Calculations with r2SCAN in GPAW 26.7.0 gave the minimum direct gap and volume per atom of 11 crystals that contain lithium, which are collected in the table. Unlike the other columns, the mean atomic mass was not calculated but derived from the formula.

| crystal | minimum direct gap (eV) | volume per atom (Å³) | mean atomic mass (u) |
|---|---|---|---|
| LiBiSe2 (P4mm) | 0.39 | 25.372 | 93.47 |
| LiCdAs (half-Heusler) | 0.41 | 20.634 | 64.76 |
| LiZnSb (P6_3mc) | 0.82 | 20.161 | 64.69 |
| LiBS2 (R3m) | 1.50 | 15.220 | 20.47 |
| Li3N (P6/mmm) | 1.61 | 11.110 | 8.71 |
| LiInSe2 (I4/mcm) | 1.90 | 23.927 | 69.93 |
| Li4PH (I4_1/a) | 2.03 | 14.475 | 9.96 |
| SrLi3ScTe4 (P-43m) | 2.40 | 34.285 | 73.76 |
| LiAlO2 (P6_3/mmc) | 4.45 | 9.844 | 16.48 |
| Li2O (antifluorite) | 5.93 | 8.229 | 9.96 |
| LiPF6 (R-3) | 9.07 | 10.723 | 18.99 |

The largest volume per atom in the table is that of SrLi3ScTe4, at 34.285 Å³, and the smallest is that of Li2O, at 8.229 Å³. The data show that a higher mean atomic mass is usually found alongside a larger volume per atom. One departure from this concerns Li3N and LiAlO2. Although the volume per atom of Li3N is larger, at 11.110 Å³ against 9.844 Å³, its mean atomic mass is lower, at 8.71 u against 16.48 u.